Worked example with crystals of three elements: Debye temperature, formation energy, shear modulus and bulk modulus

Here we look at 12 crystals of three elements. For each one, the table gives the Debye temperature, formation energy, shear modulus and bulk modulus as calculated with PBEsol using the unnamed plane-wave code.

```
crystal            elastic Debye temperature (K)  formation energy (eV/atom)  shear modulus (GPa)  bulk modulus (GPa)
TaMoN2 (P6_3/mmc)                         699.07                       -0.95               263.17              367.29
VNi4Mo (Pmmm)                             492.47                       -0.18               102.26              248.21
GaIrO4 (I4_1md)                           515.41                       -1.28                99.21              240.36
Co2SiGe (P2_1)                            534.45                       -0.49               105.03              211.12
Nb2MnGe (Ama2)                            448.20                       -0.28                96.35              207.86
CoMoSi4 (P4/mmm)                          672.21                       -0.42               132.37              206.88
Ni2AgGe (Heusler)                         141.88                       -0.04                 9.21              175.01
Y4TaN5 (I4)                               579.51                       -1.72               132.23              171.49
Ni2CuSn (Pmmm)                            358.40                       -0.13                61.07              170.83
KV2O5 (Pmmn)                              409.94                       -2.42                29.24               43.35
Ca4Cl5F3 (Pm)                             271.74                       -2.96                13.56               32.48
In2ICl (C2/m)                             134.79                       -0.69                 8.43               20.45
```

One trend stands out: when the shear modulus is higher, the bulk modulus is in most cases higher too. Exceptions do occur, such as CoMoSi4 compared with VNi4Mo. With 132.37 GPa against 102.26 GPa, CoMoSi4 has the higher shear modulus, but its bulk modulus (206.88 GPa) is lower than that of VNi4Mo (248.21 GPa). Another counterexample comes from Y4TaN5 and GaIrO4. If you look at the shear modulus, Y4TaN5 has the higher value (132.23 GPa against 99.21 GPa). Now look at the bulk modulus. Here Y4TaN5 has 171.49 GPa and GaIrO4 has 240.36 GPa, so the bulk modulus of Y4TaN5 is lower than that of GaIrO4.